## Crystals of space group P-43m compared by formation energy, longitudinal speed of sound and elastic constant C44

For 14 crystals of space group P-43m the table gives formation energy, longitudinal speed of sound and elastic constant C44, each value calculated at the r2SCAN level with VASP.

\begin{tabular}{lrrr}
\hline
crystal & formation energy (eV/atom) & longitudinal speed of sound (km/s) & C44 (GPa) \\
\hline
NbAg3S4 & -0.576 & 3.15 & 7 \\
In4SbAs3 & -0.336 & 3.96 & 34 \\
Si3Sb4 & 0.203 & 4.16 & 31 \\
Ga4SbAs3 & -0.371 & 4.82 & 55 \\
Hg3PbTe4 & -0.173 & 2.36 & 2 \\
Al3GaSb4 & -0.247 & 4.68 & 41 \\
Si3Bi4 & 0.309 & 3.16 & 24 \\
Al4SbAs3 & -0.506 & 5.69 & 53 \\
In4Sb3P & -0.241 & 3.88 & 32 \\
BeCu3S4 & -0.492 & 5.75 & 42 \\
Si3As4 & -0.053 & 5.51 & 58 \\
Al4PN3 & -1.141 & 9.90 & 133 \\
Cu3AsSe4 & -0.194 & 4.23 & 30 \\
InB3N4 & -0.305 & 9.54 & 152 \\
\hline
\end{tabular}

Looking across the table, a higher longitudinal speed of sound tends to come with a higher elastic constant C44. The tendency does not hold for every pair. BeCu3S4 has the higher longitudinal speed of sound (5.75 km/s against 4.82 km/s for Ga4SbAs3), yet its elastic constant C44 of 42 GPa is lower than that of Ga4SbAs3, at 55 GPa. If you run down the column, Al4PN3 has the highest longitudinal speed of sound at 9.90 km/s, and Hg3PbTe4 has the lowest at 2.36 km/s. Take Al4SbAs3 5.69 km/s, Ga4SbAs3 4.82 km/s, In4SbAs3 3.96 km/s: only one element changes, down its group, and the longitudinal speed of sound drops steadily along the way.